**Calculated minimum direct gap and formation energy of crystals of space group C2**

Each of the 13 crystals of space group C2 below is given with its minimum direct gap and formation energy. These were calculated with PBEsol in GPAW 26.7.0.

| crystal | minimum direct gap (eV) | formation energy (eV/atom) |
|---|---|---|
| ZrSi2O6 | 5.430 | -2.922 |
| HfSi2O6 | 5.335 | -2.908 |
| TiSi2O6 | 4.343 | -2.835 |
| V2Pb3O8 | 2.670 | -1.884 |
| MgGe2SnO7 | 2.617 | -1.906 |
| ZnAl2Te2Se2 | 1.407 | -0.580 |
| AlInCdTe2S2 | 1.113 | -0.559 |
| ZnGa4CdSe8 | 1.063 | -0.589 |
| WGe3O8 | 1.059 | -1.531 |
| ZnHgSnSe2S2 | 0.842 | -0.414 |
| Te8O | 0.624 | -0.093 |
| In2Au2Se3O3 | 0.607 | -0.491 |
| HfW2O6 | 0.551 | -2.133 |

Most pairs of crystals follow one pattern. The one with the higher formation energy has the smaller minimum direct gap. This does not hold for AlInCdTe2S2 and HfW2O6. AlInCdTe2S2 has the higher formation energy of the two, -0.559 eV/atom against -2.133 eV/atom. Its minimum direct gap of 1.113 eV is larger than the 0.551 eV of HfW2O6. Calculations of this kind do not show whether all of these crystals can be made. Some exist only on paper.